Table of band gap and effective hole mass for crystals that contain lead

This entry collects the band gap and effective hole mass of 10 crystals that contain lead. The values are results of LDA calculations performed with FLEUR. These calculations start from structures that had been relaxed with r2SCAN. It should be understood that the mean atomic mass follows from the formula and is not a calculated result.

```
crystal           structure  band gap (eV)  mean atomic mass (u)  hole mass (mₑ)
PbCl2                  Pnma           3.63                 92.70            2.08
PbCl2                rutile           2.83                 92.70            1.24
PbSb2O6               P-31m           2.03                 60.75            0.68
TiSnPb2O6            P4/mmm           1.80                 67.70            0.48
PbTiO3     cubic perovskite           1.57                 60.61            0.42
Ti2SnPbO6            P4/mmm           1.04                 51.76            0.35
KPbCl3     cubic perovskite           1.87                 70.53            0.18
CsPbBr3    cubic perovskite           1.52                115.96            0.15
CsPbIBr2             P4/mmm           1.34                125.36            0.14
CsPbI3     cubic perovskite           1.31                144.16            0.13
```

The largest effective hole mass in the table belongs to PbCl2 (Pnma) (2.08 mₑ). The smallest is that of CsPbI3 (0.13 mₑ). Taken as a whole, the table shows a larger effective hole mass for crystals whose band gap is larger. An exception is found in KPbCl3 and PbTiO3. The band gap of KPbCl3 is larger (1.87 eV against 1.57 eV), but its effective hole mass, at 0.18 mₑ, is smaller than that of PbTiO3, at 0.42 mₑ. Averaged over the 3 crystals that contain chlorine, the effective hole mass amounts to 1.17 mₑ. For the others, the average is 0.34 mₑ.